This table covers 6 crystals of space group R3m that contain sulfur. Their minimum direct gap and density were obtained from calculations with PBEsol in VASP 6.6.1.

| crystal | minimum direct gap (eV) | density (g/cm³) |
|---|---|---|
| ZnHgS2 | 0.4 | 6.170 |
| SnSeS | 0.5 | 5.131 |
| Mg2Cd5S7 | 1.3 | 4.103 |
| MgBe3HgS5 | 1.4 | 3.864 |
| Mg3CdSe3S | 2.0 | 3.670 |
| MgZn2S3 | 2.3 | 3.426 |

Among the crystals listed, MgZn2S3 has the largest minimum direct gap, at 2.3 eV, and ZnHgS2 the smallest minimum direct gap, at 0.4 eV. The ranking by minimum direct gap is the precise inverse of the ranking by density for every crystal in the table.